We calculated the effective electron mass, mean nearest-neighbour distance and band gap of 10 crystals of 5 elements with PBEsol. The runs were done in VASP. The table shows the results.

| crystal | structure | electron mass (mₑ) | mean nearest-neighbour distance (Å) | band gap (eV) |
|---|---|---|---|---|
| CsRbSn2Pb2O7 | P3 | 0.92 | 2.16 | 2.78 |
| SrZrSnPbO6 | I-4 | 0.42 | 2.17 | 3.33 |
| SrCaHfPbO6 | F-43m | 0.31 | 2.22 | 2.64 |
| KBa2Na3Sn2O8 | P1 | 0.33 | 2.23 | 1.52 |
| Y4AlGaIn4N10 | P2/m | 0.17 | 2.30 | 1.35 |
| Al2Ga2InAs3P2 | Pm | 0.08 | 2.42 | 0.74 |
| Mg3Zn3TeSe3S2 | Pm | 0.16 | 2.43 | 1.10 |
| Rb2InAgBr3Cl3 | Fmm2 | 0.20 | 2.81 | 0.33 |
| Ca2Pb2BiSbS | I4mm | 0.22 | 2.83 | 0.62 |
| Cs3KIBrCl2 | P4/mmm | 0.40 | 3.48 | 4.08 |

The effective electron mass and the band gap tend to rise together. A larger effective electron mass mostly goes with a larger band gap. One exception is CsRbSn2Pb2O7. It has a larger effective electron mass than Cs3KIBrCl2 (0.92 mₑ against 0.40 mₑ), but a smaller band gap (2.78 eV against 4.08 eV). Compare also Rb2InAgBr3Cl3 with Al2Ga2InAs3P2. Rb2InAgBr3Cl3 has the larger effective electron mass of the two (0.20 mₑ and 0.08 mₑ). Even so, the band gap of Rb2InAgBr3Cl3 is smaller: 0.33 eV, against 0.74 eV for Al2Ga2InAs3P2. The largest value of the band gap is 4.08 eV, for Cs3KIBrCl2. The smallest is 0.33 eV, for Rb2InAgBr3Cl3.